# Table of ionisation energy, electron affinity and minimum direct gap for films with (11-20) faces that contain nitrogen

The following values of ionisation energy, electron affinity and minimum direct gap for 12 films with (11-20) faces that contain nitrogen are calculated, not measured. The calculations used PBE as implemented in CP2K 2026.2. The geometries come from an earlier relaxation with PBEsol.

```
crystal              crystal structure                    film  ionisation energy (eV)  electron affinity (eV)  minimum direct gap (eV)
Al2Ga3P4N(11-20)                   R3m                   3.7 Å                   5.933                     3.6                     2.34
AlN(11-20)                    P6_3/mmc                  16.5 Å                   4.621                     2.5                     2.13
ScAlGaN3(11-20)                   P3m1                   6.4 Å                   4.628                     2.7                     2.00
AlBN2(11-20)                      P3m1                  12.8 Å                   4.443                     2.6                     1.93
GaAlN2(11-20)                      R3m                   4.7 Å                   5.371                     3.9                     1.49
B2PN(11-20)                        R3m                   5.8 Å                   5.382                     4.2                     1.18
Al2GaInN4(11-20)                  P3m1                   4.8 Å                   5.338                     4.2                     1.12
Al2PN(11-20)                       R3m                   8.6 Å                   5.087                     4.4                     0.97
Sc5Al3B2N10(11-20)                   –   8 Å, B at the surface                   3.670                     3.0                     0.95
ScAlN2(11-20)                        –  8 Å, Al at the surface                   3.656                     3.0                     0.88
Sc5Al3In2N10(11-20)                  –  8 Å, In at the surface                   3.620                     3.3                     0.50
MgGeN2(11-20)                     R-3m                   7.4 Å                   4.245                     4.0                     0.24
```

The minimum direct gap is largest for Al2Ga3P4N(11-20), at 2.34 eV, and smallest for MgGeN2(11-20), at 0.24 eV. The minimum direct gap and the ionisation energy tend to go up and down together across the table. B2PN(11-20) and AlN(11-20) run against this trend. The ionisation energy of B2PN(11-20) is higher (5.382 eV versus 4.621 eV), while its minimum direct gap is smaller (1.18 eV versus 2.13 eV). Among the 4 crystals that contain gallium, the minimum direct gap averages 1.74 eV. Among the remaining crystals it averages 1.10 eV.